This table holds calculated volume per atom and formation energy for 13 crystals that contain tin. The method is WC, and the program is SIESTA.

```
crystal             volume per atom (Å³)  formation energy (eV/atom)
CoAuSn8 (C222)                      23.7                      -0.099
BaSn2PbO6 (P4/mmm)                  14.1                      -1.926
TiSnO4 (I4_1/a)                     10.8                      -2.303
NiCuSn (P3m1)                       16.2                       0.246
AuPdSn8 (C222)                      24.7                      -0.196
NiCu4AgSn2 (Pm)                     14.6                       0.026
Ag3Sn (P6_3/mmc)                    18.6                      -0.041
SiGeSn2 (Pm)                        28.1                       0.102
NiCuSn2 (Pnnm)                      17.5                      -0.082
SiSn3O8 (C2/m)                      11.2                      -1.916
Sn3PbTe4 (Pm-3m)                    32.1                      -0.334
HfSn (R-3m)                         21.9                      -0.210
SnPb3Se4 (Pmm2)                     28.5                      -0.576
```

Formation energy and volume per atom are not clearly related in these data. The formation energy is highest for NiCuSn, at 0.246 eV/atom, and lowest for TiSnO4, at -2.303 eV/atom.